**The density of states near the Fermi level and change in volume per atom of point defects in crystals that contain bismuth**

Below are the density of states near the Fermi level and change in volume per atom of 20 point defects in crystals that contain bismuth. None of these numbers comes from experiment. They were all calculated in the unnamed plane-wave code at the r2SCAN level.

```json
[
  {"crystal": "BaBiO3", "crystal structure": "C2/m", "defect": "16.7% N", "DOS within 0.4 eV of the Fermi level (states/eV per atom)": 0.118, "change in volume (%)": -2.62},
  {"crystal": "Gd2BiO2", "crystal structure": "I4/mmm", "defect": "25% F", "DOS within 0.4 eV of the Fermi level (states/eV per atom)": 0.186, "change in volume (%)": -2.61},
  {"crystal": "Bi", "crystal structure": "R-3m", "defect": "Ag-doped, cell of 32 atoms", "DOS within 0.4 eV of the Fermi level (states/eV per atom)": 0.273, "change in volume (%)": -2.26},
  {"crystal": "Cu3BiSe4", "crystal structure": "I-42m", "defect": "W-doped, cell of 32 atoms", "DOS within 0.4 eV of the Fermi level (states/eV per atom)": 0.475, "change in volume (%)": -1.85},
  {"crystal": "Ba10Al10InBi", "crystal structure": "Pmm2", "defect": "10% Y", "DOS within 0.4 eV of the Fermi level (states/eV per atom)": 0.471, "change in volume (%)": -1.85},
  {"crystal": "CoBi3", "crystal structure": "Pnma", "defect": "4.17% In", "DOS within 0.4 eV of the Fermi level (states/eV per atom)": 0.589, "change in volume (%)": -1.65},
  {"crystal": "In3TlBi3Sb", "crystal structure": "Amm2", "defect": "8.33% Zn", "DOS within 0.4 eV of the Fermi level (states/eV per atom)": 0.373, "change in volume (%)": -1.17},
  {"crystal": "Hf4BiAsP2", "crystal structure": "P-6m2", "defect": "Ta-doped, cell of 32 atoms", "DOS within 0.4 eV of the Fermi level (states/eV per atom)": 0.246, "change in volume (%)": -0.63},
  {"crystal": "Ag3BiTe4", "crystal structure": "C2/m", "defect": "Sb-doped, cell of 24 atoms", "DOS within 0.4 eV of the Fermi level (states/eV per atom)": 0.419, "change in volume (%)": -0.56},
  {"crystal": "CaCdBiF", "crystal structure": "P4/nmm", "defect": "Sn-doped, cell of 32 atoms", "DOS within 0.4 eV of the Fermi level (states/eV per atom)": 0.116, "change in volume (%)": -0.40},
  {"crystal": "Pt2Bi3", "crystal structure": "P6_3/mmc", "defect": "16.7% Pb", "DOS within 0.4 eV of the Fermi level (states/eV per atom)": 0.482, "change in volume (%)": -0.38},
  {"crystal": "AlAg6Bi", "crystal structure": "Pmm2", "defect": "Zn-doped, cell of 32 atoms", "DOS within 0.4 eV of the Fermi level (states/eV per atom)": 0.255, "change in volume (%)": -0.16},
  {"crystal": "Th2Sn3Bi3", "crystal structure": "R-3m", "defect": "Sb-doped, cell of 32 atoms", "DOS within 0.4 eV of the Fermi level (states/eV per atom)": 0.556, "change in volume (%)": 0.20},
  {"crystal": "Ba6Bi3O2", "crystal structure": "I4/mmm", "defect": "Mo-doped, cell of 33 atoms", "DOS within 0.4 eV of the Fermi level (states/eV per atom)": 0.520, "change in volume (%)": 0.32},
  {"crystal": "Pt2Bi3Sb", "crystal structure": "R-3", "defect": "Cd-doped, cell of 24 atoms", "DOS within 0.4 eV of the Fermi level (states/eV per atom)": 0.384, "change in volume (%)": 0.36},
  {"crystal": "NaScBi2Sb2", "crystal structure": "Amm2", "defect": "25% Pb", "DOS within 0.4 eV of the Fermi level (states/eV per atom)": 0.344, "change in volume (%)": 0.43},
  {"crystal": "PtBi2", "crystal structure": "Pa-3", "defect": "12.5% Ag", "DOS within 0.4 eV of the Fermi level (states/eV per atom)": 0.376, "change in volume (%)": 1.37},
  {"crystal": "Ni3Sn3Bi", "crystal structure": "Cm", "defect": "16.7% Cu", "DOS within 0.4 eV of the Fermi level (states/eV per atom)": 0.406, "change in volume (%)": 1.60},
  {"crystal": "Y2BiO2", "crystal structure": "I4/mmm", "defect": "N-doped, −0.75% biaxial strain in the (001) plane, cell of 25 atoms", "DOS within 0.4 eV of the Fermi level (states/eV per atom)": 0.126, "change in volume (%)": 2.27},
  {"crystal": "La2BiO2", "crystal structure": "I4/mmm", "defect": "Mo-doped, cell of 25 atoms", "DOS within 0.4 eV of the Fermi level (states/eV per atom)": 0.096, "change in volume (%)": 2.91}
]
```

Start with the extremes. CoBi3 with 4.17% In has the highest density of states near the Fermi level in the table, at 0.589 states/eV per atom. Mo-doped La2BiO2 has the lowest, at 0.096 states/eV per atom. In this table, knowing the change in volume per atom of a crystal tells you little about its density of states near the Fermi level. The two are not clearly linked. Compare two groups. Group one: the 5 crystals that contain oxygen, with a mean density of states near the Fermi level of 0.209 states/eV per atom. Group two: the rest, with 0.384 states/eV per atom.